The data set covers 12 films with (001) faces that contain copper. Their surface energy and mean nearest-neighbour distance are computed values, from EAM calculations run in LAMMPS.

```
crystal	crystal structure	film	surface energy (J/m²)	mean nearest-neighbour distance (Å)
Co2NiCu2(001)	Immm	6.2 Å	2.3	2.4805
Al4Cu(001)	I4/m	7.9 Å	1.1	2.6423
Cu5Au(001)	P2/m	12.8 Å	1.3	2.5537
Al2Cu2Pt(001)	C2/m	4.5 Å	1.7	2.5835
Al2Cu(001)	Immm	16.6 Å	1.1	2.6105
AlCu(001)	Pmmn	20.7 Å	1.2	2.5120
CuAg(001)	P4/nmm	14.3 Å	0.9	2.6048
Al2Cu3(001)	C2/m	8.6 Å	1.6	2.5094
Zr2Cu(001)	I4/mmm	11.0 Å	1.3	2.7941
Ni2Cu3(001)	Immm	6.3 Å	2.9	2.5001
AlCu3(001)	Pmmn	4.6 Å	1.4	2.4836
NiCu5(001)	P2/m	6.2 Å	1.5	2.5198
```

Sorting the table by surface energy shows that the mean nearest-neighbour distance is mostly smaller where the surface energy is higher, though not in every case. The trend does not hold for Al2Cu2Pt(001) and AlCu(001). Although Al2Cu2Pt(001) has the higher surface energy of the two (1.7 J/m² versus 1.2 J/m²), its mean nearest-neighbour distance of 2.5835 Å is larger than that of AlCu(001) (2.5120 Å). At 2.9 J/m², the surface energy of Ni2Cu3(001) is the highest in the table, whereas that of CuAg(001), at 0.9 J/m², is the lowest.